The table below lists the distance to the site's neighbours and density of states near the Fermi level of 6 point defects in crystals that contain hafnium. All values were calculated with PBEsol in VASP 6.6.1.

```
crystal     crystal structure                     defect  mean distance to neighbours (Å)  DOS within 0.4 eV of the Fermi level (states/eV per atom)
Zr4HfN5                  R-3m  C-doped, cell of 30 atoms                             2.27                                                        0.3
La2Hf3CN4                R-3m                    8.33% O                             2.29                                                        0.2
HfTiSi4                  Amm2                      5% Ga                             2.66                                                        0.3
HfTeS                       –              25% Br, sheet                             2.76                                                        0.3
ZrHf3Al2N2               P3m1                     25% Ga                             3.02                                                        0.3
LiYZrHf                  P3m1                   11.1% Ta                             3.09                                                        1.1
```

Of all entries, LiYZrHf with 11.1% Ta has the largest distance to the site's neighbours (3.09 Å) and C-doped Zr4HfN5 has the smallest distance to the site's neighbours (2.27 Å). The distance to the site's neighbours mostly follows the density of states near the Fermi level. Crystals whose density of states near the Fermi level is higher generally show a larger distance to the site's neighbours.

The trend does not hold for C-doped Zr4HfN5 compared with La2Hf3CN4 with 8.33% O. Although C-doped Zr4HfN5 has the higher density of states near the Fermi level, 0.3 states/eV per atom against 0.2 states/eV per atom, its distance to the site's neighbours of 2.27 Å is smaller than the 2.29 Å of La2Hf3CN4 with 8.33% O. A mean distance to the site's neighbours of 2.53 Å is found for the 3 crystals that contain nitrogen, against 2.84 Å for the remaining ones.